# Computed mean nearest-neighbour distance and formation energy of crystals of space group Cmmm

The table below covers 7 crystals of space group Cmmm. Its columns give the mean nearest-neighbour distance and formation energy. None of these values was measured. They come from RPBE calculations in VASP. Unlike the other columns, the mean atomic mass depends only on the formula.

| crystal | mean atomic mass (u) | mean nearest-neighbour distance (Å) | formation energy (eV/atom) |
|---|---|---|---|
| AgW | 145.86 | 2.72 | 0.6849 |
| ZrHf | 134.86 | 3.13 | 0.1120 |
| TaBiN2Cl2 | 81.47 | 2.26 | -0.2777 |
| BiSbN2Cl2 | 71.61 | 2.40 | 0.3857 |
| BaSrHf2O6 | 67.79 | 2.25 | -3.2031 |
| NbBiN2Cl2 | 66.80 | 2.28 | -0.2267 |
| TiVSi2 | 38.74 | 2.54 | -0.3794 |

Compare the mean atomic mass with the formation energy. On the whole, a higher mean atomic mass comes with a higher formation energy. The tendency does not always hold. For ZrHf the mean atomic mass is 134.86 u, for BiSbN2Cl2 it is 71.61 u. The formation energy of ZrHf is 0.1120 eV/atom, which is lower than the 0.3857 eV/atom of BiSbN2Cl2. Of all crystals here, AgW has the highest formation energy: 0.6849 eV/atom. BaSrHf2O6 has the lowest formation energy: -3.2031 eV/atom.